## Crystals that contain oxygen: net spin moment per atom, formation energy and volume per atom

In this section we look at 10 crystals that contain oxygen, whose net spin moment per atom, formation energy and volume per atom were calculated with PBE+U in VASP 6.6.1 and are given in the table below. The mean atomic mass listed in the table follows from the formula of each crystal and does not depend on the calculations.

| crystal | net moment per atom (μB) | mean atomic mass (u) | formation energy (eV/atom) | volume per atom (Å³) |
|---|---|---|---|---|
| Ba3LaCrO6 (R-3c) | 0.273 | 63.54 | -3.06 | 17.1 |
| Ba5Mn3O10 (I4/mmm) | 0.611 | 56.19 | -2.50 | 16.1 |
| CsRb3Fe2O5 (C2/c) | 0.000 | 52.82 | -1.67 | 21.7 |
| Ba2V2AgO6 (I4/mmm) | 0.000 | 52.76 | -2.00 | 16.6 |
| LiCrW2O8 (C2/c) | 0.250 | 46.22 | -2.29 | 11.3 |
| Ba2VGe2O8 (P4bm) | 0.077 | 46.07 | -2.68 | 16.3 |
| Mn2TeSe2O8 (C2/c) | 0.000 | 40.26 | -1.61 | 16.9 |
| SrCo2Ge2O7 (Pmn2_1) | 0.000 | 38.56 | -2.07 | 14.7 |
| Nb2V2Co2O9 (P-3c1) | 0.000 | 36.64 | -2.36 | 11.4 |
| NaMnP2O7 (P-1) | 0.364 | 22.90 | -2.54 | 12.1 |

Averaging over the 3 crystals that contain manganese, we obtain a net spin moment per atom of 0.325 μB, whereas the rest of the table gives 0.086 μB. We can see a general tendency here: where the net spin moment per atom is larger, the formation energy is mostly lower. Ba5Mn3O10 is one case that doesn't fit. Its net spin moment per atom of 0.611 μB is larger than the 0.273 μB of Ba3LaCrO6. Its formation energy of -2.50 eV/atom is higher than the -3.06 eV/atom of Ba3LaCrO6.

We should keep in mind that such calculations say nothing about whether every one of these crystals can be made. Some of them are known only on paper.